**Table of outward shift of the neighbours and defect formation energy for aluminium vacancies**

This table covers 9 aluminium vacancies. The outward shift of the neighbours and defect formation energy shown for each were calculated with PBEsol, with VASP as the code.

| crystal | crystal structure | defect | mean outward shift of neighbours (Å) | defect formation energy (eV) |
|---|---|---|---|---|
| Al2GaIn3Sb6 | P-4m2 | Al vacancy, cell of 23 atoms | −0.350 | 2.17 |
| LiAlBr4 | Cmmm | Al vacancy, cell of 47 atoms | 0.029 | 6.53 |
| InAlN2 | P3m1 | Al vacancy (site 1 of 3), cell of 35 atoms | 0.431 | 7.99 |
| Al2CS | R3m | Al vacancy (3-fold site), cell of 27 atoms | 0.318 | 6.07 |
| CaAlAs | P3m1 | Al vacancy, cell of 26 atoms | −0.202 | 0.30 |
| Al | P6_3/mmc | Al vacancy (site 1 of 2), cell of 47 atoms | −0.052 | 0.63 |
| Al2Ga3InP6 | P-4m2 | Al vacancy, cell of 23 atoms | −0.060 | 4.81 |
| ScAl2GaO6 | Cm | Al vacancy (site 1 of 2), cell of 29 atoms | 0.223 | 12.65 |
| HfTiAl4O10 | Amm2 | Al vacancy (site 1 of 2), cell of 47 atoms | 0.178 | 12.11 |

On the whole, the defect formation energy goes up with the outward shift of the neighbours: where the outward shift of the neighbours is larger, the defect formation energy is mostly higher too. One exception is the Al vacancy in InAlN2 compared with the Al vacancy in ScAl2GaO6: the Al vacancy in InAlN2 has the larger outward shift of the neighbours of the two (0.431 Å against 0.223 Å), yet its defect formation energy is lower (7.99 eV against 12.65 eV). Of all the crystals listed, the Al vacancy in ScAl2GaO6 has the highest defect formation energy at 12.65 eV, while the Al vacancy in CaAlAs has the lowest at 0.30 eV. These are neutral defects, and the energies refer to exchange of atoms with the pure elements.